Minimum optical phonon frequency, density and mean nearest-neighbour distance of crystals of space group P6/mmm that contain boron

Calculated minimum optical phonon frequency, density and mean nearest-neighbour distance of 7 crystals of space group P6/mmm that contain boron (SevenNet-l3i5, SevenNet).

| crystal | min. optical phonon at Γ (cm⁻¹) | density (g/cm³) | mean nearest-neighbour distance (Å) |
|---|---|---|---|
| MgFeB4 | 113.83 | 4.20 | 1.932 |
| NbMoB4 | 92.97 | 7.06 | 2.001 |
| NbB2 | 336.20 | 6.76 | 2.020 |
| ScB2 | 348.09 | 3.66 | 2.054 |
| ZrRu3B2 | 26.05 | 8.99 | 2.310 |
| ZrRh3B2 | 59.79 | 9.07 | 2.315 |
| ZrIr3B2 | −26.73 | 14.45 | 2.363 |

A higher minimum optical phonon frequency tends to go with a lower density, with some exceptions. Compared with MgFeB4, NbB2 has the higher minimum optical phonon frequency (336.20 cm⁻¹ against 113.83 cm⁻¹), yet its density of 6.76 g/cm³ is higher than the 4.20 g/cm³ of MgFeB4.

Negative frequencies in this table denote imaginary frequencies. They indicate that the structure is not stable in this form.